This page collects calculated band gaps for 11 crystals that contain tellurium. The calculations used PBEsol as implemented in ABINIT. The geometries used here were relaxed with PBE in a separate step. Only the mean atomic mass is not a calculated value. It is derived from the formula.

| crystal | structure | mean atomic mass (u) | band gap (eV) |
|---|---|---|---|
| ZnSnTe2 | P4/mmm | 109.82 | 0.00 |
| Zn2Hg2TeSe3 | Fmm2 | 112.06 | 0.00 |
| HgCdTe2 | P-4m2 | 142.05 | 0.00 |
| NaYbTe2 | R-3m | 112.81 | 0.00 |
| Sn2TeS | Pm | 99.27 | 0.26 |
| Zn2Pb2TeSe3 | Fmm2 | 113.71 | 0.46 |
| Zn3CdTe4 | P3m1 | 102.37 | 0.67 |
| Zn5CdTe6 | P3m1 | 100.41 | 0.73 |
| Zn2TeS | P-4m2 | 72.60 | 0.78 |
| Zn4CdTe5 | I-4m2 | 101.19 | 0.83 |
| Zn4TeSeS2 | P-4m2 | 66.53 | 0.88 |

Sorting by mean atomic mass roughly reverses the order by band gap: a higher mean atomic mass mostly goes with a smaller band gap. Zn2Pb2TeSe3 goes against this tendency. Its mean atomic mass is higher than that of ZnSnTe2 (113.71 u against 109.82 u), yet its band gap is larger (0.46 eV against 0.00 eV). NaYbTe2 and Zn2Pb2TeSe3 are almost equal in mean atomic mass, 112.81 u and 113.71 u, while the band gap is 0.00 eV for NaYbTe2 and 0.46 eV for Zn2Pb2TeSe3.